Work function, surface energy and density of states near the Fermi level of selected films with (010) faces that contain titanium

Using PBEsol within the unnamed code, we calculated the work function, surface energy and density of states near the Fermi level of 9 films with (010) faces that contain titanium. The results are collected in the table.

| crystal | crystal structure | film | work function (eV) | surface energy (J/m²) | DOS within 0.2 eV of the Fermi level (states/eV per atom) |
|---|---|---|---|---|---|
| TiAl5Ru6(010) | Cmmm | 19.0 Å | 4.762 | 2.502 | 0.810 |
| ZrTiSi2(010) | Pmc2_1 | 10.3 Å | 3.796 | 2.529 | 0.718 |
| Ti3CrCN3(010) | Cm | 4.5 Å | 3.765 | 3.038 | 0.538 |
| Ti2SiGe(010) | P2_1/m | 5.4 Å | 4.128 | 1.901 | 0.536 |
| ZrHfTiN3(010) | Imm2 | 8.9 Å | 2.407 | 1.603 | 0.454 |
| HfTi(010) | Cm | 7.6 Å | 3.283 | 1.995 | 1.118 |
| TiNbSi4(010) | Amm2 | 7.0 Å | 4.610 | 2.060 | 0.503 |
| HfTi2NbN4(010) | C2/m | 4.6 Å | 3.496 | 2.966 | 0.642 |
| Ti3CrN4(010) | C2/m | 5.9 Å | 3.697 | 2.775 | 0.473 |

Of all entries, TiAl5Ru6(010) shows the largest work function, 4.762 eV, whereas the work function of ZrHfTiN3(010), 2.407 eV, is the smallest. The work function and the density of states near the Fermi level do not appear to be correlated in any systematic way for these crystals. The mean work function is 3.062 eV for the 3 crystals that contain hafnium and 4.126 eV for all others.